## Point defects in crystals that contain platinum: change in volume per atom, density of states near the Fermi level and distance to the site's neighbours

The table lists the change in volume per atom, density of states near the Fermi level and distance to the site's neighbours of 12 point defects in crystals that contain platinum, calculated with HSE06 in the unnamed plane-wave code.

```
crystal   crystal structure                      defect  change in volume (%)  DOS within 0.4 eV of the Fermi level (states/eV per atom)  mean distance to neighbours (Å)
CoPtO2                 R-3m  Zr-doped, cell of 28 atoms                   2.3                                                       0.13                           2.0619
Pt2Si                 P-62m                    5.56% Ge                   0.4                                                       0.15                           2.5556
Mg2Pt                I4/mcm  Al-doped, cell of 24 atoms                  -0.9                                                       0.28                           2.5767
PtSi                   Pnma                    6.25% Cu                  -0.6                                                       0.21                           2.6259
AlCu3Pt4             I4/mmm  Au-doped, cell of 32 atoms                   0.6                                                       0.27                           2.7241
AlPt                  P2_13                    12.5% Mn                   1.9                                                       0.17                           2.7383
MnPt3            Cu3Au type  Al-doped, cell of 32 atoms                  -0.2                                                       0.45                           2.7407
PtTe2             CdI2 type  Cl-doped, cell of 27 atoms                   1.3                                                       0.30                           2.7454
VPt3             Cu3Au type  Ag-doped, cell of 32 atoms                   0.4                                                       0.46                           2.7802
AgPt3            Cu3Au type                    16.7% Ga                  -0.4                                                       0.43                           2.7984
TiPt8                I4/mmm                    4.17% Au                   0.6                                                       0.65                           2.8016
Pt3Sn4                 R-3m                      25% Pb                   3.0                                                       0.28                           2.9314
```

- Sorting by distance to the site's neighbours roughly sorts by density of states near the Fermi level too: a larger distance to the site's neighbours mostly goes with a higher density of states near the Fermi level.
- Pt3Sn4 with 25% Pb and Al-doped MnPt3 break the pattern. Pt3Sn4 with 25% Pb has the larger distance to the site's neighbours, 2.9314 Å to 2.7407 Å, but its density of states near the Fermi level is lower, 0.28 states/eV per atom to 0.45 states/eV per atom.
- Close in distance to the site's neighbours (2.7383 Å against 2.7407 Å), AlPt with 12.5% Mn and Al-doped MnPt3 still differ clearly in density of states near the Fermi level (0.17 states/eV per atom against 0.45 states/eV per atom).
- Pt3Sn4 with 25% Pb has the largest distance to the site's neighbours, at 2.9314 Å. Zr-doped CoPtO2 has the smallest, at 2.0619 Å.